Crystals of space group Pmmm: calculated shear modulus, minimum optical phonon frequency and volume per atom

Calculated shear modulus, minimum optical phonon frequency and volume per atom of 8 crystals of space group Pmmm are collected in the table. All values were obtained with EAM in LAMMPS 22 Jul 2025.

| crystal | shear modulus (GPa) | min. optical phonon at Γ (cm⁻¹) | volume per atom (Å³) |
|---|---|---|---|
| CoCu7 | 51 | 54.3 | 11.74 |
| PdPt3 | 64 | 74.4 | 14.90 |
| Fe2CoAu | 41 | 83.9 | 12.80 |
| Co2CuPt | 53 | 87.4 | 11.92 |
| Fe2CoCu | 40 | 92.3 | 11.71 |
| Fe2CoAg | 40 | 102.6 | 13.22 |
| FeCoPdPt | 60 | 118.3 | 12.96 |
| Fe2Co3Ni3 | 60 | 146.7 | 11.18 |

Separating the 3 crystals that contain platinum from the rest gives a mean shear modulus of 59 GPa for this group and 46 GPa for the remainder. Ordering the crystals by shear modulus does not produce a recognizable trend in the volume per atom.